The net spin moment per atom and formation energy of crystals that contain germanium

The table brings together 6 crystals that contain germanium and their net spin moment per atom and formation energy, every figure the result of a calculation with PBEsol, run in GPAW.

| crystal | structure | net moment per atom (μB) | formation energy (eV/atom) |
|---|---|---|---|
| Fe3Ge | P6_3/mmc | 1.551 | −0.131 |
| Fe3Ge | Fm-3m | 1.288 | −0.152 |
| V2SiGe | Pmc2_1 | 0.246 | −0.288 |
| LiFe6Si2Ge2 | R3m | 0.818 | −0.311 |
| Co4SiGe | Pmc2_1 | 0.184 | −0.356 |
| SrFePdGe2 | I-4m2 | 0.381 | −0.502 |

As a loose trend, the net spin moment per atom is larger in those crystals whose formation energy is higher. The comparison of V2SiGe with LiFe6Si2Ge2 goes against the trend. With −0.288 eV/atom to −0.311 eV/atom, V2SiGe has the higher formation energy, but with 0.246 μB to 0.818 μB, its net spin moment per atom is the smaller of the two. The formation energy spans the range from −0.502 eV/atom for SrFePdGe2 to −0.131 eV/atom for Fe3Ge (P6_3/mmc).